## Table of density and Young's modulus: crystals that contain tantalum

Calculated with PET-OMAD-S+D3(BJ) in UPET 0.3.1, the density and Young's modulus of 6 crystals that contain tantalum are listed here.

\begin{tabular}{lrr}
\hline
crystal & density (g/cm³) & Young's modulus (GPa) \\
\hline
TaNb3P4 (Cc) & 8.068 & 267.60 \\
NaTaO3 (P4/mbm) & 7.173 & 269.61 \\
Ta3SbO10 (Pm) & 7.157 & 174.94 \\
LiTaO3 (P4/mbm) & 7.064 & 254.63 \\
NaTaSeS (P-6m2) & 7.376 & 130.63 \\
KTaO3 (cubic perovskite) & 7.143 & 309.52 \\
\hline
\end{tabular}

At the ends of the density range stand LiTaO3, with 7.064 g/cm³, and TaNb3P4, with 8.068 g/cm³. Density and Young's modulus show no clear relation in this table. The density hardly separates NaTaO3 (7.173 g/cm³) from Ta3SbO10 (7.157 g/cm³). Their Young's moduli, 269.61 GPa and 174.94 GPa, are clearly apart.